### Results for crystals of space group P3m1: formation energy, mean nearest-neighbour distance and density

The table lists the formation energy, mean nearest-neighbour distance and density of 11 crystals of space group P3m1, calculated with r2SCAN+D3(BJ) in VASP 6.6.1. Only the mean atomic mass comes from the formula. It is not an outcome of the calculations.

```
crystal      formation energy (eV/atom)  mean nearest-neighbour distance (Å)  mean atomic mass (u)  density (g/cm³)
SiGe2C3                           0.214                                 1.81                 34.90             4.98
Au8TeSe4S3                        0.137                                 2.46                132.21             9.18
Sn4Te3Se5                        -0.102                                 2.88                104.37             6.41
Ge4TeSe4S3                       -0.172                                 2.52                 69.18             5.17
ZnGeN2                           -0.188                                 1.88                 41.51             5.98
W2Sn2Te3S5                       -0.306                                 2.69                 95.68             6.98
Ga3In5Te8                        -0.417                                 2.72                112.75             5.54
MgSnN2                           -0.486                                 2.04                 42.76             5.12
Sc2AlB3N6                        -0.635                                 1.79                 19.45             3.05
Nb2Sn2SeS7                       -0.704                                 2.54                 60.55             4.71
Ti4Te3Se3S2                      -1.184                                 2.58                 72.94             5.24
```

No crystal here exceeds Sn4Te3Se5 in mean nearest-neighbour distance, and none falls below Sc2AlB3N6. As a tendency, the mean nearest-neighbour distance is larger in those crystals whose mean atomic mass is higher. The tendency does not hold for Au8TeSe4S3 and W2Sn2Te3S5. Although Au8TeSe4S3 has a higher mean atomic mass (132.21 u, compared with 95.68 u), its mean nearest-neighbour distance is smaller: 2.46 Å against 2.69 Å.